The table below listed the density of states near the Fermi level and work function of 8 films that contain ruthenium, all calculated with PBE in CP2K. All crystal structures had been relaxed beforehand with PBEsol.

```
crystal,crystal structure,film,DOS within 0.2 eV of the Fermi level (states/eV per atom),work function (eV)
Nb2RuWN3(100),Imm2,10.5 Å,0.49,3.7
RuB2(100),Pmmn,8.5 Å,0.29,5.1
Al2RhRu(110),P4/mmm,6.3 Å,0.77,4.8
YVRu2(110),P4/mmm,4.4 Å,0.79,3.7
RuWO4(100),Cmmm,6.8 Å,0.63,5.6
Ir6Ru(100),C2/m,8.5 Å,1.21,5.1
RuO2(100),rutile,4.5 Å,0.90,5.4
Ti2Al3Ru(010),–,"12 Å, Ru at the surface",0.79,4.4
```

In this set, the density of states near the Fermi level ranged from 0.29 states/eV per atom for RuB2(100) to 1.21 states/eV per atom for Ir6Ru(100). Sorting the crystals by density of states near the Fermi level left their work function values in no recognisable order.